Results for crystals that contain tellurium: effective hole mass and volume per atom

The table below lists the effective hole mass and volume per atom of 11 crystals that contain tellurium, calculated with rev-vdW-DF2 in VASP 6.6.1.

```
crystal	structure	hole mass (mₑ)	volume per atom (Å³)
SiAs2TeO8	Pm	0.76	14.77
Hg4TeSO8	P2	0.57	18.32
WTeSe	P6_3mc	1.02	22.87
Mg4SnTeSe4	R3m	0.61	22.99
Sn8TeS7	Cm	1.02	25.92
Ga4Te2SeS	Cm	0.28	27.05
Ge2Sn2Te2SeS	Pm	0.36	27.27
Al2TeSe	P-6m2	0.33	28.23
Y2GeSb2Te7	P3m1	0.36	32.01
AlGaIn2Te4	P3m1	0.16	33.56
ZnPbTe2	P3m1	0.38	36.53
```

Of the crystals in the table, ZnPbTe2 has the largest volume per atom (36.53 Å³) and SiAs2TeO8 the smallest volume per atom (14.77 Å³). If the crystals are compared in pairs, the one with the larger volume per atom usually has the smaller effective hole mass. Compare ZnPbTe2 with Ga4Te2SeS: ZnPbTe2 has the larger volume per atom (36.53 Å³ against 27.05 Å³) but the larger effective hole mass (0.38 mₑ against 0.28 mₑ). With a volume per atom of 22.87 Å³, WTeSe is very close to Mg4SnTeSe4 (22.99 Å³), but the effective hole mass differs markedly between the two (1.02 mₑ against 0.61 mₑ).